Calculated maximum gap near the Fermi level and maximum shift of a host atom of point defects in crystals that contain nitrogen

For each of the 11 point defects in crystals that contain nitrogen below, the maximum gap near the Fermi level and maximum shift of a host atom were calculated with r2SCAN, using the unnamed code.

```
crystal	crystal structure	defect	max. gap near the Fermi level (eV)	max. shift of a host atom (Å)
ScInN2	R-3m	N vacancy (next to 6 Sc), cell of 31 atoms	0.8	0.069
Sc3Ga2InN6	Cm	Sc-on-Ga antisite (site 1 of 2), cell of 24 atoms	1.6	0.084
YN	P6_3/mmc	N vacancy, cell of 47 atoms	0.6	0.102
ScAlN2	C2/m	N vacancy (next to 2 Al and 4 Sc), cell of 23 atoms	0.6	0.117
AlN	zinc blende	H interstitial, cell of 55 atoms	3.9	0.144
GaAlN2	P3m1	Al vacancy (site 1 of 3), cell of 47 atoms	1.2	0.280
Si2Ge3SnN8	R3m	N vacancy (next to 3 Ge and 1 Sn), cell of 27 atoms	1.7	0.401
YGa2N3	P3m1	N interstitial, cell of 25 atoms	0.5	0.430
Sc2InN3	P-3m1	N interstitial, +3% biaxial strain in the (0001) plane, cell of 25 atoms	0.5	0.619
Ga3InN4	P6_3mc	N interstitial, cell of 49 atoms	0.7	0.750
ScAl2N3	P6_3mc	Sc interstitial, cell of 49 atoms	1.8	1.060
```

The maximum shift of a host atom and the maximum gap near the Fermi level do not appear to be related in any consistent way here. The largest maximum shift of a host atom here belongs to the Sc interstitial in ScAl2N3 (1.060 Å), and the smallest to the N vacancy in ScInN2 (0.069 Å).